The following table reports calculated ionisation energy and band gap for 9 films with (100) faces that contain oxygen, obtained with r2SCAN in VASP. Structural relaxation had been carried out separately with PBE before the properties were computed.

```
crystal        crystal structure                    film  ionisation energy (eV)  band gap (eV)
SiO2(100)                      –  13 Å, O at the surface                     9.0          5.361
Al2O3(100)                  C2/m                   5.8 Å                     7.3          4.898
ZrO2(100)               P4_2/nmc                   7.2 Å                     6.3          4.021
Si3GeO8(100)                Cmmm                   9.1 Å                     8.1          3.539
Sr2MgWO6(100)               I4/m                   5.6 Å                     5.1          2.986
SnSiO4(100)              P-42_1m                   9.1 Å                     7.8          2.386
MgGeO3(100)                 C2/m                  11.6 Å                     7.1          2.246
YCrO3(100)                  Pnma                   5.6 Å                     4.6          1.331
Al2CO(100)                  Ima2                   7.9 Å                     5.0          0.660
```

A higher ionisation energy is, for most of the crystals, accompanied by a larger band gap. This trend is not without exceptions. SnSiO4(100) has a higher ionisation energy than ZrO2(100) (7.8 eV against 6.3 eV), yet its band gap is smaller (2.386 eV against 4.021 eV).

Sr2MgWO6(100) and Al2CO(100) have nearly the same ionisation energy (5.1 eV and 5.0 eV) but clearly different values of the band gap (2.986 eV and 0.660 eV). Among the crystals considered, SiO2(100) has the highest ionisation energy (9.0 eV), whereas YCrO3(100) has the lowest ionisation energy (4.6 eV).